The table below lists the band gap and Young's modulus of 9 crystals that contain silicon. I calculated all values with r2SCAN in GPAW. Keep in mind that some of these crystals exist only on paper, and that these calculations do not show whether all of them can be made.

| crystal | band gap (eV) | Young's modulus (GPa) |
|---|---|---|
| Li2ZnSiS4 (I-4) | 3.8 | 61 |
| SrSi2 (P4_132) | 0.0 | 89 |
| Mg2SiGeP4 (I-4) | 1.7 | 93 |
| Si3Ge5 (P-43m) | 0.6 | 146 |
| Si7C (P-43m) | 0.0 | 197 |
| NbSi (Cmmm) | 0.0 | 218 |
| LiCo2Si (Heusler) | 0.0 | 326 |
| LiIr2Si (Heusler) | 0.0 | 346 |
| VMoSi2Ge2 (Aem2) | 0.0 | 349 |

As a tendency, the band gap falls as the Young's modulus rises in this table. Compare Si3Ge5 with SrSi2. Although Si3Ge5 has the higher Young's modulus, 146 GPa against 89 GPa, its band gap of 0.6 eV is larger than that of SrSi2, 0.0 eV. Of all the crystals here, VMoSi2Ge2 has the highest Young's modulus (349 GPa), while Li2ZnSiS4 has the lowest (61 GPa).